# Computed band gap and density, crystals that contain zinc

The table below gives calculated band gap and density for 10 crystals that contain zinc, obtained with PBEsol as implemented in Quantum ESPRESSO 7.5. These calculations do not show whether all of these crystals can be made, and some of them exist only on paper.

```
crystal      structure  band gap (eV)  density (g/cm³)
Mg3ZnF8           C2/m           5.66             3.61
K2ZnS2O6          R-3m           4.04             3.40
CaZnW2O8            P2           3.24             6.97
Mg2ZnCdTe4          Pm           1.23             4.76
Mg3Zn2CdTe6       P3m1           1.09             4.73
MgZn2CdSe4          Pm           1.06             4.91
Zn5Te2S3           R3m           0.15             5.00
ZnGaAgPt         F-43m           0.00            12.04
ZnNiRu2         P4/mmm           0.00            10.74
ZnHg3Se4          Amm2           0.00             7.51
```

ZnGaAgPt has the highest density of all entries, at 12.04 g/cm³. At the other end is K2ZnS2O6, with 3.40 g/cm³. On the whole, density and band gap move in opposite directions: where the density is higher, the band gap tends to be smaller. CaZnW2O8 and Mg3Zn2CdTe6 go against this tendency. The density of CaZnW2O8 is higher (6.97 g/cm³ compared with 4.73 g/cm³), but its band gap, at 3.24 eV, is larger than the 1.09 eV of Mg3Zn2CdTe6.